Below are 10 crystals of two elements with their density, volume per atom and formation energy. We computed them with MS2, using VASP 6.6.1. Mean atomic masses come from the formulas, not from the calculations.

| crystal | structure | density (g/cm³) | mean atomic mass (u) | volume per atom (Å³) | formation energy (eV/atom) |
|---|---|---|---|---|---|
| VN | zinc blende | 4.989 | 32.5 | 10.809 | -0.806 |
| NbC | NiAs type | 7.691 | 52.5 | 11.327 | -0.365 |
| Al2Pt | antifluorite | 8.079 | 83.0 | 17.063 | -0.860 |
| In3Pd2 | P-3m1 | 9.431 | 111.5 | 19.626 | -0.533 |
| FePd | R-3m | 10.008 | 81.1 | 13.462 | 0.011 |
| AgMo | P4/nmm | 10.370 | 101.9 | 16.319 | 0.430 |
| WAs2 | I4/mmm | 10.403 | 111.2 | 17.754 | 0.182 |
| HfN | zinc blende | 11.088 | 96.2 | 14.414 | -1.516 |
| AuPb4 | Ccce | 12.261 | 205.2 | 27.784 | -0.035 |
| WAs | I4_1md | 13.546 | 129.4 | 15.861 | 0.120 |

In volume per atom, VN sits at the bottom with 10.809 Å³. AuPb4 sits at the top with 27.784 Å³. Crystals with a higher mean atomic mass mostly have a larger volume per atom as well. WAs and Al2Pt break the trend. With 129.4 u, the mean atomic mass of WAs is higher than the 83.0 u of Al2Pt. The volume per atom of WAs is smaller, though: 15.861 Å³ against 17.063 Å³.